## Computed values of minimum direct gaps for crystals that contain zinc

The table lists the minimum direct gaps of 7 crystals that contain zinc, as calculated with G0W0@PBE in VASP 6.6.1. All calculations use crystal structures that had previously been relaxed with PBE. The mean atomic mass follows from the chemical formula alone and is not a result of the calculations.

| crystal | mean atomic mass (u) | minimum direct gap (eV) |
|---|---|---|
| ZnSiN2 (R-3m) | 30.37 | 3.8 |
| ZnSiO3 (R32) | 28.29 | 5.6 |
| Zn2CdTe3 (P3m1) | 104.33 | 1.4 |
| MgZn2CdO4 (P3m1) | 41.43 | 1.2 |
| ZnCdSn2O6 (R3) | 51.12 | 2.3 |
| MgZnCl4 (Cmmm) | 38.58 | 5.6 |
| ZnCdTe2 (P3m1) | 108.25 | 1.3 |

The mean atomic mass broadly runs against the minimum direct gap: where the minimum direct gap is larger, the mean atomic mass is mostly lower. The tendency does not hold for every pair. For Zn2CdTe3, the minimum direct gap is larger than for MgZn2CdO4 (1.4 eV and 1.2 eV), but the mean atomic mass is higher (104.33 u and 41.43 u). The 4 crystals that contain cadmium have a mean minimum direct gap of 1.5 eV, while the others have a mean of 5.0 eV.